Listed here are 16 point defects in crystals that contain barium with their defect formation energy and maximum atomic spin moment, as calculated with PBEsol in VASP 6.6.1.

```
crystal     crystal structure                                                                 defect  defect formation energy (eV)  max. spin moment of an atom (μB)
Ba2SrTi3O9               Amm2                             Ti vacancy (site 1 of 3), cell of 29 atoms                          14.9                              0.37
BaSrMn2O6            P6_3/mmc                                    Ba-on-Sr antisite, cell of 40 atoms                           0.3                              2.65
Ba2ZnN2                I4/mmm                                       O interstitial, cell of 26 atoms                          -1.6                              0.18
BaSrZrTiO6              F-43m                                       O interstitial, cell of 31 atoms                           3.4                              1.00
BaMnO3       cubic perovskite                                       O interstitial, cell of 41 atoms                           2.3                              2.45
BaTiO3                   Pmm2  Ti vacancy, +1.5% biaxial strain in the (100) plane, cell of 29 atoms                          14.5                              0.36
BaClF                  P4/nmm                                      Ba interstitial, cell of 25 atoms                           5.6                              0.20
BaNaZrNbO6              F-43m                                       O interstitial, cell of 31 atoms                           2.9                              1.12
Ba2SiO4                  Pnma                            Ba vacancy (20-fold site), cell of 27 atoms                           8.5                              0.35
BaMn2As2               I4/mmm                                           Ba vacancy, cell of 24 atoms                           3.2                              3.11
Ba4Nb2O9               P6_3/m                             Ba vacancy (site 3 of 3), cell of 29 atoms                           8.7                              0.22
BaO2                     Immm  Ba vacancy, −1.6% biaxial strain in the (100) plane, cell of 23 atoms                           0.5                              0.16
Ba3CdF8                    Pm                             Ba vacancy (site 1 of 3), cell of 23 atoms                          12.5                              0.36
Ba3MgNb2O9              P-3m1                             Ba vacancy (site 1 of 2), cell of 29 atoms                           9.4                              0.21
Ba2CoWO6                Fm-3m                                           Ba vacancy, cell of 29 atoms                           6.6                              2.83
Ba2ScCuO4              P4/mmm                                           Cu vacancy, cell of 31 atoms                           2.0                              0.19
```

No crystal here exceeds the maximum atomic spin moment of the Ba vacancy in BaMn2As2, which is 3.11 μB, and none falls below that of the Ba vacancy in BaO2, which is 0.16 μB. Between maximum atomic spin moment and defect formation energy there is no evident link in these data. Averaged over the 3 crystals that contain manganese, the maximum atomic spin moment comes to 2.74 μB, against 0.58 μB for the rest.

The defects are neutral, and their energies are for atoms exchanged with the pure elements.